Results for silicon-doped crystals: distance to the site's neighbours and change in volume per atom

Tblite was used to calculate distance to the site's neighbours and change in volume per atom at the GFN1-xTB level for 8 silicon-doped crystals, and the table reports the values obtained.

| crystal | crystal structure | defect | mean distance to neighbours (Å) | change in volume (%) |
|---|---|---|---|---|
| GaB4P5 | Cm | Si-doped, cell of 30 atoms | 2.02 | 0.4 |
| BP | I-4m2 | Si-doped, +1.5% biaxial strain in the (001) plane, cell of 32 atoms | 2.19 | 2.1 |
| AlInP2 | R3m | Si-doped, cell of 28 atoms | 2.27 | -1.9 |
| InAs | zinc blende | Si-doped, cell of 32 atoms | 2.31 | -1.3 |
| Ge9Sn | R3m | Si-doped, cell of 30 atoms | 2.50 | -0.3 |
| GeSn | P3m1 | Si-doped, cell of 24 atoms | 2.52 | -0.5 |
| GaInP2 | R3m | Si-doped, +1.5% biaxial strain in the (0001) plane, cell of 28 atoms | 2.53 | 0.5 |
| Ge | Pm-3m | Si-doped, cell of 32 atoms | 2.63 | -0.5 |

In this set of crystals, change in volume per atom shows no clear dependence on distance to the site's neighbours. Of the crystals in the table, 3 contain germanium. Their mean distance to the site's neighbours is 2.55 Å, compared with 2.26 Å for the others.